The 6 crystals of two elements in the following table are characterised by their density of states near the Fermi level and net spin moment per atom, each value being the result of a calculation with LDA in the unnamed plane-wave code. Before these calculations were made, the structures had been relaxed with a different method, PBEsol.

| crystal | DOS within 0.2 eV of the Fermi level (states/eV per atom) | net moment per atom (μB) |
|---|---|---|
| CrSb (NiAs type) | 0.6 | 1.260 |
| FePb (P2_13) | 1.3 | 1.036 |
| FeSn (P2_13) | 1.1 | 0.582 |
| FeGe (P2_13) | 0.9 | 0.482 |
| TaCo2 (cubic Laves) | 1.5 | 0.143 |
| CrAs (NiAs type) | 0.7 | 1.057 |

Comparing the density of states near the Fermi level with the net spin moment per atom, one finds that a higher density of states near the Fermi level goes with a smaller net spin moment per atom in most of the table. The tendency does not hold everywhere. Compared with FeGe, FePb has the higher density of states near the Fermi level (1.3 states/eV per atom against 0.9 states/eV per atom) but a net spin moment per atom that is larger, 1.036 μB against 0.482 μB. The net spin moment per atom increases throughout the series FeGe 0.482 μB, FeSn 0.582 μB, FePb 1.036 μB, in which one element descends its group of the periodic table. Among these crystals the net spin moment per atom is largest for CrSb, at 1.260 μB, and smallest for TaCo2, at 0.143 μB.